We begin with a table of 7 crystals of three elements and their mean nearest-neighbour distance and formation energy. The values come from calculations with vdW-DF-cx, carried out in SIESTA. We should keep in mind that the mean atomic mass is taken from the formula. It is not a calculated result.

| crystal | structure | mean atomic mass (u) | mean nearest-neighbour distance (Å) | formation energy (eV/atom) |
|---|---|---|---|---|
| NaBiSe2 | R-3m | 97.5 | 2.9906 | -0.8072 |
| MgGeO2 | Cmc2_1 | 32.2 | 1.9793 | -1.9585 |
| Ca3PbO | Pm-3m | 68.7 | 2.6072 | -1.7726 |
| Nb4Te5S3 | Pm | 92.2 | 2.6159 | -0.7126 |
| Ge2SnTe3 | Immm | 107.8 | 3.0074 | -0.1991 |
| Pb5Te2S3 | R-3m | 138.7 | 3.0661 | -0.5874 |
| SrVAs2 | P2_1/c | 72.1 | 2.5516 | -0.6125 |

If we compare the mean atomic mass with the mean nearest-neighbour distance, we see a general tendency for a higher mean atomic mass to come with a larger mean nearest-neighbour distance. The tendency is not without exceptions. Compare SrVAs2 with Ca3PbO: the mean atomic mass of SrVAs2, 72.1 u, is higher than the 68.7 u of Ca3PbO, and yet the mean nearest-neighbour distance of SrVAs2, 2.5516 Å, is smaller than that of Ca3PbO, 2.6072 Å.